Calculations with mBEEF in VASP 6.6.1 gave the density, mean nearest-neighbour distance, reflectance at 589 nm and extinction coefficient at 589 nm listed here for 7 crystals that contain titanium.

```
crystal    structure  density (g/cm³)  mean nearest-neighbour distance (Å)  reflectance at 589 nm (%)  extinction coefficient at 589 nm
BaTiO3          P4mm            5.912                               2.0795                       17.9                               0.0
PbTiO3          P4mm            7.192                               1.9694                       18.2                               0.0
Zr2HfTiN2       Amm2            8.185                               2.1724                       47.6                               2.6
Zr2TiTaN2       Amm2            8.534                               2.1422                       50.2                               2.8
Zr2TiNbN2       Amm2            6.787                               2.1414                       50.6                               2.9
Zr2TiMoN2       Amm2            7.053                               2.1045                       52.9                               3.1
Ti5Si3      P6_3/mcm            4.417                               2.5518                       57.1                               3.5
```

Crystals with a higher reflectance at 589 nm mostly have a higher extinction coefficient at 589 nm as well. Averaged over the 4 crystals that contain zirconium, the extinction coefficient at 589 nm is 2.9. For the rest it is 1.2.